Calculated ionisation energy and band gap of films with (11-20) faces that contain phosphorus

We calculated ionisation energy and band gap for 8 films with (11-20) faces that contain phosphorus with r2SCAN. GPAW was used for all runs. The results are listed below. The crystal structures were relaxed beforehand with PBEsol.

| crystal | crystal structure | film | ionisation energy (eV) | band gap (eV) |
|---|---|---|---|---|
| Al2AsP(11-20) | R3m | 11.8 Å | 5.786 | 1.40 |
| Al3As2P(11-20) | P3m1 | 9.9 Å | 5.726 | 1.13 |
| GaInP2(11-20) | P3m1 | 8.0 Å | 5.665 | 1.96 |
| In2SbP(11-20) | R3m | 6.6 Å | 5.038 | 0.50 |
| GaInBP3(11-20) | P3m1 | 7.5 Å | 5.305 | 1.10 |
| AlGaInP3(11-20) | P3m1 | 7.9 Å | 5.727 | 1.63 |
| AlP(11-20) | wurtzite | 9.7 Å | 6.075 | 2.23 |
| Al2GaP3(11-20) | P3m1 | 7.7 Å | 5.925 | 1.64 |

AlP(11-20) has the highest ionisation energy in the table, at 6.075 eV. In2SbP(11-20) has the lowest, at 5.038 eV. Crystals with a higher ionisation energy mostly have a larger band gap as well. Compare Al2AsP(11-20) with GaInP2(11-20). The ionisation energy is 5.786 eV for Al2AsP(11-20) and 5.665 eV for GaInP2(11-20). The band gap is 1.40 eV for Al2AsP(11-20) and 1.96 eV for GaInP2(11-20), so Al2AsP(11-20) has the smaller band gap despite its higher ionisation energy. The mean ionisation energy is 5.848 eV for crystals that contain aluminium, of which there are 5. For the rest it is 5.336 eV.